**Calculated minimum direct gaps of crystals of three elements**

The table below lists the calculated minimum direct gaps of 18 crystals of three elements, obtained with G0W0@PBEsol in VASP. The crystal structures had been relaxed beforehand with r2SCAN+D3(BJ). The mean atomic mass in the table requires no calculation, since it follows from the formula.

| crystal | structure | minimum direct gap (eV) | mean atomic mass (u) |
|---|---|---|---|
| H3C4O | P2_1/c | 5.01 | 8 |
| H3C4S | P2_1/c | 4.45 | 10 |
| AlB3N4 | P-6m2 | 4.40 | 14 |
| H3SeC4 | P2_1/c | 4.08 | 16 |
| GaSeBr7 | Pc | 3.81 | 79 |
| Al4Se3S | P3m1 | 3.28 | 47 |
| BiSBr | Pnma | 2.75 | 107 |
| ZrHfS4 | P-3m1 | 2.49 | 66 |
| HfSnS4 | P-3m1 | 2.42 | 71 |
| Ga2SeS | R3m | 2.24 | 63 |
| Ga2SeS | P-6m2 | 2.17 | 63 |
| ZrHf4S10 | C2/m | 1.84 | 75 |
| HfPtS4 | P2/m | 1.74 | 84 |
| TiPtS4 | P2/m | 1.35 | 62 |
| In2SeS | P-6m2 | 1.15 | 85 |
| In4Se3S | P3m1 | 1.07 | 91 |
| Ga2TeSe | P6_3mc | 1.05 | 87 |
| Ga2TeSe | R3m | 1.01 | 87 |

In this set the minimum direct gap and the mean atomic mass pull in opposite directions: where the minimum direct gap is larger, the mean atomic mass is mostly lower. Not every crystal follows this pattern. Compare BiSBr and TiPtS4, whose minimum direct gap values are 2.75 eV and 1.35 eV, respectively. Although the minimum direct gap of BiSBr is larger, its mean atomic mass (107 u) is higher than that of TiPtS4 (62 u).

Of all entries, H3C4O shows the largest minimum direct gap, 5.01 eV, and Ga2TeSe (R3m) the smallest, 1.01 eV. The mean minimum direct gap is 4.51 eV among the 3 crystals that contain carbon and 2.18 eV among the rest.